## Worked example: degree of spin polarisation near the Fermi level and Young's modulus of crystals that contain iron

For 10 crystals that contain iron, the degree of spin polarisation near the Fermi level and Young's modulus are given in the following table. The values were obtained from calculations with PBEsol in VASP 6.6.1.

```
crystal          structure  degree of spin polarisation (%)  Young's modulus (GPa)
FeCo               WC type                               12                  401.5
FePd3               P4/mmm                               39                  206.1
Fe3Si           Cu3Au type                               50                  175.2
InFe3C               Pm-3m                               56                  283.8
FeNiPt                P3m1                               58                  261.4
MgFeO2              P4/mmm                               59                  152.6
Fe4Co3Ni             Im-3m                               72                  174.8
FeO              rock salt                               93                  133.4
FeF2                rutile                              100                   89.7
KFeF3     cubic perovskite                              100                   78.7
```

The highest Young's modulus in the table is found for FeCo (401.5 GPa), and the lowest Young's modulus for KFeF3 (78.7 GPa). As a rule, crystals with a higher Young's modulus are seen to have a lower degree of spin polarisation near the Fermi level, although there are exceptions. Not all crystals follow the trend, as InFe3C and FePd3 show. The Young's modulus is higher for InFe3C (283.8 GPa versus 206.1 GPa), but the degree of spin polarisation near the Fermi level of InFe3C, 56 %, is higher than that of FePd3, 39 %.